### Calculated formation energy, volume per atom and Debye temperature of crystals of space group C2/m

The following table covers 12 crystals of space group C2/m. The formation energy, volume per atom and Debye temperature given there were calculated in SevenNet with SevenNet-l3i5.

```json
[
  {"crystal": "Ni5Pt", "formation energy (eV/atom)": -0.0050, "volume per atom (Å³)": 11.84, "elastic Debye temperature (K)": 361},
  {"crystal": "Al3GaCu4O8", "formation energy (eV/atom)": -1.8897, "volume per atom (Å³)": 10.49, "elastic Debye temperature (K)": 546},
  {"crystal": "ZrHf4O10", "formation energy (eV/atom)": -3.4301, "volume per atom (Å³)": 11.00, "elastic Debye temperature (K)": 496},
  {"crystal": "Ba2PbBiS6", "formation energy (eV/atom)": -0.8848, "volume per atom (Å³)": 27.99, "elastic Debye temperature (K)": 140},
  {"crystal": "Sn5SeS4", "formation energy (eV/atom)": -0.4115, "volume per atom (Å³)": 25.49, "elastic Debye temperature (K)": 232},
  {"crystal": "Al2Ga2GeO8", "formation energy (eV/atom)": -2.2593, "volume per atom (Å³)": 10.62, "elastic Debye temperature (K)": 640},
  {"crystal": "Ag3Au5Sn8", "formation energy (eV/atom)": -0.1169, "volume per atom (Å³)": 23.80, "elastic Debye temperature (K)": 140},
  {"crystal": "HfTiSn2O8", "formation energy (eV/atom)": -2.4465, "volume per atom (Å³)": 12.19, "elastic Debye temperature (K)": 528},
  {"crystal": "Y2Si2Se7", "formation energy (eV/atom)": -0.9185, "volume per atom (Å³)": 29.21, "elastic Debye temperature (K)": 214},
  {"crystal": "W2Mo5", "formation energy (eV/atom)": -0.0348, "volume per atom (Å³)": 16.01, "elastic Debye temperature (K)": 281},
  {"crystal": "Sr2CuAuO4", "formation energy (eV/atom)": -1.5775, "volume per atom (Å³)": 15.74, "elastic Debye temperature (K)": 289},
  {"crystal": "Na2LiRh3O6", "formation energy (eV/atom)": -1.1424, "volume per atom (Å³)": 10.86, "elastic Debye temperature (K)": 433}
]
```

There is a general tendency for the Debye temperature to be lower where the formation energy is higher. For Ni5Pt and Ba2PbBiS6 the tendency is reversed. The formation energy is -0.0050 eV/atom for Ni5Pt and -0.8848 eV/atom for Ba2PbBiS6, while the Debye temperature is 361 K and 140 K, so that the Debye temperature of Ni5Pt is higher despite its higher formation energy.